For 9 point defects in crystals that contain nitrogen we have calculated the change in volume per atom and distance to the site's neighbours with MACE-MPA-0+D3(BJ), and the runs were done in MACE 0.3.16. The results are tabulated below.

| crystal | crystal structure | defect | change in volume (%) | mean distance to neighbours (Å) |
|---|---|---|---|---|
| CaGeN2 | I-42d | B-doped, cell of 32 atoms | -2.85 | 1.613 |
| AlGaInN3 | Cm | Ge-doped, cell of 36 atoms | -1.69 | 1.884 |
| Sc3Al2N5 | I4/mmm | 6.67% Ti | -1.12 | 2.110 |
| GaInN2 | R-3m | Ge-doped, cell of 28 atoms | -0.52 | 2.129 |
| Y3AlN4 | R-3m | O-doped, cell of 32 atoms | -0.51 | 2.420 |
| Si2GeN4 | Cc | C-doped, cell of 28 atoms | 1.15 | 1.823 |
| Li5NCl2 | R-3m | C-doped, cell of 32 atoms | 1.25 | 2.126 |
| Sc2AlN3 | Immm | Hg-doped, −1.5% biaxial strain in the (001) plane, cell of 30 atoms | 1.46 | 2.295 |
| AlIn5N6 | R3 | Se-doped, cell of 24 atoms | 5.58 | 2.573 |

The largest change in volume per atom in the table belongs to Se-doped AlIn5N6 (5.58 %), and the smallest to B-doped CaGeN2 (-2.85 %). Change in volume per atom and distance to the site's neighbours broadly go together here: a larger change in volume per atom usually comes with a larger distance to the site's neighbours.

C-doped Si2GeN4 goes against this: its change in volume per atom is larger than that of Sc3Al2N5 with 6.67% Ti (1.15 % against -1.12 %), yet its distance to the site's neighbours is smaller (1.823 Å against 2.110 Å). The same happens with C-doped Li5NCl2 and O-doped Y3AlN4. With 1.25 % for C-doped Li5NCl2 against -0.51 % for O-doped Y3AlN4, C-doped Li5NCl2 has the larger change in volume per atom, and still its distance to the site's neighbours (2.126 Å) is smaller than that of O-doped Y3AlN4 (2.420 Å).